Calculated maximum shift of a host atom, defect formation energy and outward shift of the neighbours for point defects in crystals that contain phosphorus

For 7 point defects in crystals that contain phosphorus, we calculated the maximum shift of a host atom, defect formation energy and outward shift of the neighbours with PBEsol, running VASP. Here is what came out.

<table>
<tr><th>crystal</th><th>crystal structure</th><th>defect</th><th>max. shift of a host atom (Å)</th><th>defect formation energy (eV)</th><th>mean outward shift of neighbours (Å)</th></tr>
<tr><td>Al6InP7</td><td>R3m</td><td>In-on-Al antisite (site 4 of 6), cell of 42 atoms</td><td>0.1</td><td>0.77</td><td>0.135</td></tr>
<tr><td>Ni2P</td><td>P-62m</td><td>P-on-Ni antisite (11-fold site), cell of 27 atoms</td><td>0.3</td><td>4.15</td><td>0.033</td></tr>
<tr><td>In7As2P5</td><td>Imm2</td><td>As-on-In antisite (site 4 of 4), cell of 28 atoms</td><td>0.0</td><td>1.81</td><td>−0.024</td></tr>
<tr><td>GaIn3As3P</td><td>R3m</td><td>P vacancy, cell of 31 atoms</td><td>1.0</td><td>2.22</td><td>−0.159</td></tr>
<tr><td>SrSnP</td><td>P4/nmm</td><td>P vacancy, cell of 23 atoms</td><td>0.3</td><td>1.05</td><td>−0.171</td></tr>
<tr><td>In5As2P3</td><td>Imm2</td><td>P vacancy (site 1 of 2), cell of 29 atoms</td><td>0.4</td><td>2.50</td><td>−0.255</td></tr>
<tr><td>In2PN</td><td>R3m</td><td>P-on-In antisite (next to 1 N), cell of 28 atoms</td><td>0.4</td><td>−0.44</td><td>−0.390</td></tr>
</table>

The outward shift of the neighbours and the defect formation energy don't seem to be connected in any clear way here. We treat the defects as neutral, with energies given for exchange of atoms with the pure elements.